# Tabulated minimum optical phonon frequency, maximum zone-centre phonon frequency without LO shift and mean nearest-neighbour distance for crystals of three elements

Here we turn to 16 crystals of three elements. Their minimum optical phonon frequency, maximum zone-centre phonon frequency without LO shift and mean nearest-neighbour distance, as listed in the table, come from calculations with PBE+D3 performed in CP2K.

\begin{tabular}{lrrr}
\hline
crystal & min. optical phonon at Γ (cm⁻¹) & max. phonon at Γ, no LO shift (cm⁻¹) & mean nearest-neighbour distance (Å) \\
\hline
GeSiC2 (R3m) & 171.85 & 904.4 & 1.78 \\
GeSnO4 (Cmmm) & 79.33 & 738.7 & 1.95 \\
ZnSnN2 (P3m1) & 84.43 & 579.8 & 2.07 \\
InBP2 (R3m) & 85.62 & 720.6 & 2.13 \\
Si2Ge3C (Imm2) & 79.67 & 539.3 & 2.22 \\
Al2AsP (P3m1) & 87.31 & 415.9 & 2.40 \\
Ga3As2P (I-4m2) & -74.18 & 343.6 & 2.43 \\
Ga2SbAs (R3m) & 38.70 & 248.3 & 2.53 \\
GaIn2As3 (Imm2) & -64.08 & 259.7 & 2.54 \\
In3AsP2 (P3m1) & 40.20 & 318.8 & 2.59 \\
In2AsP (P3m1) & 36.59 & 297.9 & 2.60 \\
In2SbP (R3m) & 38.83 & 289.4 & 2.65 \\
SrAuSi3 (I4mm) & 103.82 & 361.8 & 2.65 \\
Hg3Te2S (P3m1) & 12.87 & 235.4 & 2.71 \\
BiSbS3 (R3m) & 51.01 & 273.8 & 2.76 \\
Cs2SnI6 (Fm-3m) & 19.56 & 144.3 & 3.23 \\
\hline
\end{tabular}

Of the crystals listed, GeSiC2 has the highest maximum zone-centre phonon frequency without LO shift, at 904.4 cm⁻¹, and Cs2SnI6 the lowest, at 144.3 cm⁻¹. A larger mean nearest-neighbour distance generally goes along with a lower maximum zone-centre phonon frequency without LO shift in this table. The tendency is not without exceptions. Thus SrAuSi3 has a larger mean nearest-neighbour distance than Ga2SbAs (2.65 Å against 2.53 Å), yet its maximum zone-centre phonon frequency without LO shift is higher: 361.8 cm⁻¹ compared with 248.3 cm⁻¹. Taken together, the 3 crystals that contain germanium reach a mean maximum zone-centre phonon frequency without LO shift of 727.5 cm⁻¹. For the remaining crystals the mean is 345.3 cm⁻¹. Among the phonon frequencies tabulated here, those with a negative sign should be read as imaginary. An imaginary frequency signals that the structure cannot be stable in this form.